This table holds Grüneisen parameter, longitudinal speed of sound and heat capacity at 300 K of 17 crystals of space group R-3m, each computed with PBEsol using VASP.

| crystal | Grüneisen parameter at 300 K | longitudinal speed of sound (km/s) | isobaric heat capacity at 300 K (J/(K·mol of atoms)) |
|---|---|---|---|
| K4CdBi2 | 1.1 | 2.3 | 25 |
| KYTe2 | 1.4 | 3.4 | 25 |
| RbLuSe2 | 1.3 | 3.5 | 25 |
| CuPt | 2.3 | 4.7 | 25 |
| K4BeP2 | 1.2 | 4.2 | 24 |
| Li3In2 | 1.4 | 3.8 | 24 |
| SnP3 | 0.8 | 4.5 | 23 |
| RbYO2 | 1.5 | 5.5 | 22 |
| Li3Al2 | 1.2 | 7.5 | 22 |
| LiGaO2 | 1.6 | 6.9 | 20 |
| CoPdO2 | 1.4 | 6.6 | 18 |
| Y2MgB6 | 1.3 | 8.8 | 18 |
| Nb2MoB6 | 2.4 | 8.9 | 17 |
| TiMo2B6 | 1.6 | 9.2 | 16 |
| Sc2ZrB6 | 1.3 | 10.6 | 16 |
| Zr2NbB6 | 1.4 | 9.5 | 16 |
| ZrV2B6 | 1.5 | 10.1 | 16 |

As a rule, though not without exceptions, a crystal with a higher heat capacity at 300 K has a lower longitudinal speed of sound. Not every pair follows this. For CuPt the heat capacity at 300 K is 25 J/(K·mol of atoms), for Li3In2 it is 24 J/(K·mol of atoms), yet the longitudinal speed of sound of CuPt, at 4.7 km/s, is higher than the 3.8 km/s of Li3In2. The longitudinal speed of sound is highest for Sc2ZrB6 and lowest for K4CdBi2, at 10.6 km/s and 2.3 km/s.